**Calculated Fermi velocity and phonon-limited resistivity at 300 K of crystals that contain palladium**

The table lists the Fermi velocity and phonon-limited resistivity at 300 K of 9 crystals that contain palladium, calculated with r2SCAN in the unnamed plane-wave code.

| crystal | structure | mean Fermi velocity (×10⁵ m/s) | resistivity from phonons at 300 K (μΩ cm) |
|---|---|---|---|
| Ag3Pd | Cu3Au type | 9.818 | 2.2 |
| Nb3Pd | Cmmm | 4.781 | 19.3 |
| LiPd | CsCl type | 8.300 | 2.7 |
| AuPd3 | I4/mmm | 2.427 | 12.1 |
| PdRh2 | Immm | 3.193 | 11.9 |
| PdRu | P4/nmm | 4.762 | 9.7 |
| AlPd | CsCl type | 10.334 | 7.3 |
| LaPd3 | Cu3Au type | 7.879 | 7.5 |
| Au3Pd | Pmm2 | 9.439 | 3.4 |

There is a general tendency for the phonon-limited resistivity at 300 K to be lower in crystals where the Fermi velocity is higher. Compare Nb3Pd and PdRh2: the Fermi velocity of Nb3Pd is higher (4.781 ×10⁵ m/s against 3.193 ×10⁵ m/s), while its phonon-limited resistivity at 300 K of 19.3 μΩ cm is higher than the 11.9 μΩ cm of PdRh2. The highest Fermi velocity in the table belongs to AlPd (10.334 ×10⁵ m/s), the lowest to AuPd3 (2.427 ×10⁵ m/s).